### Films that contain indium and their calculated electron affinity and ionisation energy

For 8 films that contain indium, we calculated the electron affinity and ionisation energy with WC, using SIESTA, and collect the results in the following table. The geometries entering these calculations come from a prior relaxation with PBE.

```
crystal,crystal structure,film,electron affinity (eV),ionisation energy (eV)
Ga4InAs5(100),Imm2,4.1 Å,3.571,5.178
In2CO(11-20),R3m,7.4 Å,4.646,4.749
AlGaInP3(010),Cm,4.0 Å,3.534,5.564
GaIn4Bi5(100),I-4m2,7.2 Å,4.020,4.054
InCuSeS(11-20),P3m1,8.0 Å,4.660,4.989
AlInCu2O4(010),C2/m,7.7 Å,4.496,4.787
Ga2InAs3(11-20),P3m1,6.3 Å,4.521,4.963
In6Sb3AsP2(10-10),P31m,13.4 Å,4.145,4.618
```

Of all entries, InCuSeS(11-20) shows the largest electron affinity, at 4.660 eV, while AlGaInP3(010) shows the smallest electron affinity, at 3.534 eV. No clear trend links the ionisation energy to the electron affinity in this table. The mean electron affinity is 3.911 eV for the 4 crystals that contain gallium and 4.487 eV for all other entries.